The table lists the density of states near the Fermi level and defect formation energy of 12 point defects in crystals that contain palladium, calculated with r2SCAN in GPAW.

| crystal | crystal structure | defect | DOS within 0.4 eV of the Fermi level (states/eV per atom) | defect formation energy (eV) |
|---|---|---|---|---|
| MgPd5P | P4/mmm | Mg-on-Pd antisite (12-fold site), cell of 28 atoms | 0.23 | -0.201 |
| AlPd6BBi | P-6 | B interstitial, cell of 28 atoms | 0.26 | 0.441 |
| PdSi | Pnma | Si-on-Pd antisite, cell of 32 atoms | 0.30 | 2.018 |
| CdPd5As | P4/mmm | Pd vacancy (12-fold site), cell of 27 atoms | 0.34 | 1.287 |
| Nb2PdSe3S3 | – | Se vacancy (site 1 of 3), sheet, cell of 26 atoms | 0.34 | 2.322 |
| Al2Pd3 | I4/mmm | Al vacancy, cell of 24 atoms | 0.35 | 2.248 |
| SrPd2AsP | I4mm | As-on-P antisite, cell of 25 atoms | 0.40 | 0.092 |
| PdPb2 | I4/mcm | Pb vacancy, cell of 23 atoms | 0.46 | 0.905 |
| Y3Pd4 | R-3 | Y-on-Pd antisite (site 2 of 3), cell of 28 atoms | 0.55 | 3.610 |
| Ni3PdRu4Si4 | Pm | Ru vacancy (site 1 of 4), cell of 23 atoms | 0.66 | 1.113 |
| Hf2Pd | I4/mmm | Hf vacancy, cell of 26 atoms | 0.78 | 3.530 |
| Pd | P6_3/mmc | H interstitial, cell of 37 atoms | 1.69 | -0.050 |

No trend links the defect formation energy to the density of states near the Fermi level among the listed crystals. The Mg-on-Pd antisite in MgPd5P sits at the bottom in defect formation energy with -0.201 eV. The Y-on-Pd antisite in Y3Pd4 sits at the top with 3.610 eV.